### Computed volume per atom and formation energy, crystals that contain sulfur

The table gives volume per atom and formation energy for 12 crystals that contain sulfur, calculated with rev-vdW-DF2 in CP2K.

| crystal | volume per atom (Å³) | formation energy (eV/atom) |
|---|---|---|
| Tl4SeS3 (Fmm2) | 27.40 | -0.323 |
| Mo4Te7S (Cm) | 25.49 | -0.265 |
| Ge4SeS3 (R3m) | 21.97 | -0.404 |
| WSnS4 (Pmn2_1) | 21.95 | -0.538 |
| WSnSe2S2 (P3m1) | 21.89 | -0.314 |
| ReTeS (R3m) | 21.01 | -0.043 |
| TaMoSe2S2 (P-6m2) | 20.00 | -0.982 |
| NbMoSe2S2 (R3m) | 19.99 | -0.921 |
| Zr4Se3S (Pm-3m) | 19.82 | -1.168 |
| NbW3Se3S5 (Pm) | 19.69 | -0.765 |
| ReMoS4 (Pmmn) | 17.60 | -0.800 |
| VS2 (CdI2 type) | 16.84 | -1.037 |

At the top of the range in formation energy stands ReTeS, with -0.043 eV/atom. At the bottom stands Zr4Se3S, with -1.168 eV/atom. A larger volume per atom tends to go with a higher formation energy, though not in every case. Not every pair follows the tendency. Tl4SeS3 has a larger volume per atom than ReTeS (27.40 Å³ and 21.01 Å³), but its formation energy is lower (-0.323 eV/atom and -0.043 eV/atom).